The table covers 6 crystals of space group I4/mmm. Its columns give the lattice parameter a and formation energy. Every value comes from a calculation with r2SCAN+rVV10+SOC in the unnamed code.

```
crystal,a (Å),formation energy (eV/atom)
Zr4CN3,4.6066,-1.83
Hf4CN3,4.5386,-1.82
Ti4CN3,4.2411,-1.82
Zr3C2N,3.2958,-1.44
Hf3C2N,3.2443,-1.49
Ti3C2N,3.0313,-1.41
```

- The lattice parameter a ranges from 3.0313 Å for Ti3C2N to 4.6066 Å for Zr4CN3.
- Where the lattice parameter a is larger, the formation energy is mostly lower.
- Zr3C2N is an exception. Its lattice parameter a is larger than that of Hf3C2N, 3.2958 Å against 3.2443 Å. Yet its formation energy is higher, −1.44 eV/atom against −1.49 eV/atom.